## Crystals of space group R3m compared by density and mean nearest-neighbour distance

This table covers 6 crystals of space group R3m. Its columns give the density and mean nearest-neighbour distance, computed with PET-OMat-S+D3(BJ) using UPET. One column is different. The mean atomic mass comes from the formula, not from the calculations.

| crystal | mean atomic mass (u) | density (g/cm³) | mean nearest-neighbour distance (Å) |
|---|---|---|---|
| HgCdTe2 | 142.05 | 6.7 | 2.83 |
| In4AsP3 | 78.39 | 5.0 | 2.56 |
| Ca2TeSe | 71.68 | 3.1 | 2.87 |
| Ti2InNi2P | 59.82 | 6.6 | 2.36 |
| Ti2GaNi2P | 52.30 | 6.2 | 2.36 |
| Ti2AlNi2P | 45.18 | 5.3 | 2.36 |

Now compare the mean nearest-neighbour distance with the mean atomic mass. Crystals whose mean nearest-neighbour distance is larger mostly have a higher mean atomic mass too. This is a tendency, not a strict rule. Not every pair follows this. For Ca2TeSe, the mean nearest-neighbour distance is 2.87 Å, above the 2.83 Å of HgCdTe2. But the mean atomic mass of Ca2TeSe is 71.68 u, which is lower than the 142.05 u of HgCdTe2.